### Table of maximum zone-centre phonon frequency without LO shift, density and minimum optical phonon frequency, crystals of space group Pm-3m

Scope: 7 crystals of space group Pm-3m. Quantities: maximum zone-centre phonon frequency without LO shift, density and minimum optical phonon frequency. All were calculated with SevenNet-0 in SevenNet 0.13.0.

```
crystal	max. phonon at Γ, no LO shift (cm⁻¹)	density (g/cm³)	min. optical phonon at Γ (cm⁻¹)
Li3OF	753	1.87	-230
Ca3ZnS4	265	2.97	-147
Fe13Sn3	246	8.46	-46
Pd3RuSi8	288	5.58	-30
Ca3BiN	273	4.79	79
Li3ClO	529	2.02	86
Mg3CdO4	523	4.71	123
```

The trend is negative. Crystals whose maximum zone-centre phonon frequency without LO shift is higher usually show a lower density. Compare Pd3RuSi8 and Ca3ZnS4. Maximum zone-centre phonon frequency without LO shift: 288 cm⁻¹ and 265 cm⁻¹. Density: 5.58 g/cm³ and 2.97 g/cm³. So Pd3RuSi8 has the higher maximum zone-centre phonon frequency without LO shift but the higher density. A similar maximum zone-centre phonon frequency without LO shift does not mean a similar density. Li3ClO and Mg3CdO4 show 529 cm⁻¹ and 523 cm⁻¹, but 2.02 g/cm³ and 4.71 g/cm³.

A negative entry in this table marks an imaginary frequency. Such a mode means the structure is unstable as given.